Computed transverse speed of sound, Young's modulus and lattice parameter a of crystals of space group Cmm2 that contain selenium

Here 6 crystals of space group Cmm2 that contain selenium appear with their transverse speed of sound, Young's modulus and lattice parameter a, each computed with r2SCAN using the unnamed plane-wave code.

```
crystal       transverse speed of sound (km/s)  Young's modulus (GPa)  a (Å)
Zn2Cd3Hg3Se8                             1.639                   46.9   8.53
ZnCd3Te2Se2                              1.733                   45.2   8.79
Mg3Zn2Hg3Se8                             1.793                   48.8   8.44
MgCd3Se2S2                               1.908                   45.6   8.41
FeCu3Se2S2                               2.058                   52.6   7.55
BeCd3Se2S2                               2.123                   60.0   8.07
```

The lattice parameter a peaks at 8.79 Å for ZnCd3Te2Se2 and bottoms out at 7.55 Å for FeCu3Se2S2. The transverse speed of sound and the lattice parameter a largely move in opposite directions. ZnCd3Te2Se2 breaks the pattern relative to Zn2Cd3Hg3Se8. Its transverse speed of sound is higher (1.733 km/s against 1.639 km/s), and still its lattice parameter a is larger (8.79 Å against 8.53 Å). We split the table: the 3 crystals that contain sulfur average 8.01 Å in lattice parameter a, the others 8.59 Å.